The following table gives the calculated density and volume per atom of 8 crystals that contain copper. The calculations were carried out with LDA in CP2K 2026.2. It should be borne in mind that the mean atomic mass is determined by the chemical formula alone and was not calculated.

```
crystal            mean atomic mass (u)  density (g/cm³)  volume per atom (Å³)
NiCu2Ag3Sn2 (R3m)                    93             9.96                15.571
TlCu4Se3 (P4/mmm)                    87             7.96                18.134
Cr2AlCuTe6 (R3)                      96             6.81                23.407
GaInCu2Se4 (I-4)                     78             5.83                22.359
YCuO2 (R-3m)                         46             5.22                14.671
CuS (wurtzite)                       48             4.82                16.472
Al2Cu (P-3m1)                        39             4.68                13.900
Al3Cu (P4/mmm)                       36             4.21                14.244
```

As a rule, though not without exceptions, the crystals with the higher mean atomic masses are also those with the larger volumes per atom. Comparison of NiCu2Ag3Sn2 with GaInCu2Se4 shows a departure from this pattern. The mean atomic mass of NiCu2Ag3Sn2 is higher (93 u compared with 78 u), whereas its volume per atom is smaller (15.571 Å³ compared with 22.359 Å³).